The table gives minimum direct gaps for 12 crystals that contain sulfur, calculated with MS2 in GPAW 26.7.0. The structures had been relaxed beforehand with PBE+D3(BJ). The mean atomic mass comes from the formula, not from the calculations.

```
crystal             mean atomic mass (u)  minimum direct gap (eV)
InSbTe2S (R3m)                     104.8                     1.03
SnS2 (CdI2 type)                    60.9                     2.19
W2SeS3 (P3m1)                       90.5                     1.47
ZrS2 (CdI2 type)                    51.8                     1.69
W2Se3S (P3m1)                      106.1                     1.34
MoS2 (R3m)                          53.4                     1.75
HfSeS (P3m1)                        96.5                     1.76
SnSeS (P3m1)                        76.6                     1.65
GaS (R3m)                           50.9                     2.10
PtS2 (CdI2 type)                    86.4                     0.91
WMoS4 (Cm)                          68.0                     1.66
In8Te3Se3S2 (P3m1)                 100.1                     0.43
```

The minimum direct gap ranges from 0.43 eV for In8Te3Se3S2 to 2.19 eV for SnS2. Crystals with a larger minimum direct gap mostly have a lower mean atomic mass. One exception: HfSeS has a larger minimum direct gap than SnSeS, 1.76 eV against 1.65 eV, but a higher mean atomic mass, 96.5 u against 76.6 u. A further exception is SnS2 against ZrS2. Its minimum direct gap is larger, 2.19 eV to 1.69 eV, but its mean atomic mass, 60.9 u, is higher than the 51.8 u of ZrS2.